### Summary of band gap and electron affinity for films that contain oxygen

Listed are 11 films that contain oxygen with their band gap and electron affinity, as calculated by SCAN in VASP. The crystal structures had been relaxed beforehand with r2SCAN.

```
crystal	crystal structure	film	band gap (eV)	electron affinity (eV)
NaIO4(001)	I4_1/a	5.9 Å	2.945	5.72
GeO2(001)	P4_12_12	14.4 Å	2.681	5.67
SiGeO4(100)	Cmmm	15.2 Å	3.456	4.91
Al2SiGeO7(010)	Cm	11.8 Å	3.564	3.83
TaAlO4(001)	P2/c	9.8 Å	3.409	3.67
YNbO4(001)	P2/c	10.5 Å	3.875	3.61
Sr2TiSnO6(100)	I4/m	11.2 Å	3.067	3.48
BiPO4(001)	Cmcm	14.4 Å	4.175	3.36
Al2O3(11-20)	R3m	9.0 Å	4.041	2.94
NaSbO2(001)	C2/c	8.7 Å	2.156	2.64
NaHO(010)	P2_1/m	5.1 Å	3.037	1.42
```

For the crystals listed, the electron affinity shows no clear dependence on the band gap. Sr2TiSnO6(100) and NaHO(010) have nearly the same band gap (3.067 eV and 3.037 eV) but clearly different values of the electron affinity (3.48 eV and 1.42 eV).